# Calculated distance to the site's neighbours and density of states near the Fermi level of boron-doped crystals that contain nitrogen

The table lists the distance to the site's neighbours and density of states near the Fermi level of 9 boron-doped crystals that contain nitrogen, calculated with PBEsol in Quantum ESPRESSO.

| crystal | crystal structure | defect | mean distance to neighbours (Å) | DOS within 0.4 eV of the Fermi level (states/eV per atom) |
|---|---|---|---|---|
| Hf4CN3 | R-3m | B-doped, cell of 32 atoms | 2.29 | 0.239 |
| Hf2Mo2CN | Cmmm | B-doped, cell of 24 atoms | 2.22 | 0.601 |
| CaN2 | I4/mmm | B-doped, cell of 24 atoms | 1.31 | 0.428 |
| ZrN | NiAs type | B-doped, +0.8% biaxial strain in the (0001) plane, cell of 36 atoms | 2.32 | 0.283 |
| ZrHfN2 | P4/mmm | B-doped, cell of 32 atoms | 2.28 | 0.302 |
| TiN | I4/mmm | B-doped, −1% biaxial strain in the (001) plane, cell of 32 atoms | 2.11 | 0.381 |
| Ti2TaWN4 | P3m1 | B-doped, cell of 32 atoms | 2.19 | 0.436 |
| Zr2HfCN2 | P-3m1 | B-doped, cell of 24 atoms | 2.31 | 0.273 |
| ZrNbCN | P4/mmm | B-doped, +3.6% biaxial strain in the (001) plane, cell of 32 atoms | 2.31 | 0.372 |

Crystals with a larger distance to the site's neighbours mostly had a lower density of states near the Fermi level. An exception appeared between B-doped Hf2Mo2CN and B-doped CaN2. The distance to the site's neighbours was 2.22 Å for B-doped Hf2Mo2CN and 1.31 Å for B-doped CaN2, but the density of states near the Fermi level was 0.601 states/eV per atom and 0.428 states/eV per atom, so the density of states near the Fermi level of B-doped Hf2Mo2CN was higher. A further departure was recorded for B-doped ZrN relative to B-doped Hf4CN3. Its distance to the site's neighbours was larger (2.32 Å against 2.29 Å), and its density of states near the Fermi level was nevertheless higher (0.283 states/eV per atom against 0.239 states/eV per atom).